### Computed values for crystals of space group R-3: formation energy and band gap

We look at 11 crystals of space group R-3 in this table. The columns hold the formation energy and band gap. Every value was calculated with VASP 6.6.1 using PBE.

```
crystal     formation energy (eV/atom)  band gap (eV)
La4Zr3O12                      -3.4791            4.0
Li16Ta2N8O                     -0.9519            3.4
NaSbO3                         -1.6475            2.6
In6WO12                        -1.6840            1.8
LiBiO3                         -1.2064            1.1
NbBiH2O6                       -1.2475            0.8
AgBiO3                         -0.5931            0.0
Ag2ReMoO6                      -1.1741            0.0
La2ZnNiSe6                     -1.0762            0.0
Ta3Nb3Sb2                      -0.1918            0.0
Ta3Ni4                         -0.1872            0.0
```

- A rough rule holds in this set. A higher formation energy tends to come with a smaller band gap. Treat it as a tendency only.
- Not every pair follows the trend. For Li16Ta2N8O the formation energy is -0.9519 eV/atom and the band gap is 3.4 eV. For NbBiH2O6 they are -1.2475 eV/atom and 0.8 eV. So Li16Ta2N8O has the higher formation energy, but its band gap is larger.
- Start with the extremes. Ta3Ni4 has the highest formation energy in the table, at -0.1872 eV/atom. La4Zr3O12 has the lowest, at -3.4791 eV/atom.
- Now group the crystals. Take the 3 that contain tantalum. Their formation energy averages -0.4436 eV/atom. For the rest, the average is -1.5135 eV/atom.